Using the unnamed code with r2SCAN, we calculated the distance to the site's neighbours, change in volume per atom and gap between filled and empty levels of 8 nitrogen-doped crystals, and the results are collected in the table.

| crystal | crystal structure | defect | mean distance to neighbours (Å) | change in volume (%) | gap between filled and empty levels (eV) |
|---|---|---|---|---|---|
| Os3Sn15O14 | Cm | N-doped, cell of 32 atoms | 2.0324 | 0.2 | 0.000 |
| GeC | P3m1 | N-doped, cell of 40 atoms | 2.0196 | 0.0 | 0.000 |
| Y2CS | R-3m | N-doped, cell of 28 atoms | 2.5242 | −1.2 | 0.000 |
| BaSrCa2Sb2O | I4mm | N-doped, cell of 35 atoms | 2.4421 | 0.3 | 0.000 |
| InCu7O4 | C2/m | N-doped, cell of 24 atoms | 1.8126 | −1.8 | 0.000 |
| Ba3SrMo4O16 | P1 | N-doped, cell of 48 atoms | 1.8393 | 0.4 | 1.186 |
| TiO2 | Pnnm | N-doped, −1.5% biaxial strain in the (100) plane, cell of 48 atoms | 2.0100 | 0.3 | 1.332 |
| NbAlO4 | Pbcn | N-doped, cell of 48 atoms | 2.0446 | 0.5 | 1.660 |

Values of change in volume per atom range from −1.8 % for N-doped InCu7O4 up to 0.5 % for N-doped NbAlO4. In general, a larger change in volume per atom goes with a larger gap between filled and empty levels in this table. Consider N-doped Ba3SrMo4O16 and N-doped TiO2. Although the change in volume per atom of N-doped Ba3SrMo4O16 is larger (0.4 % against 0.3 %), its gap between filled and empty levels is smaller: 1.186 eV against 1.332 eV.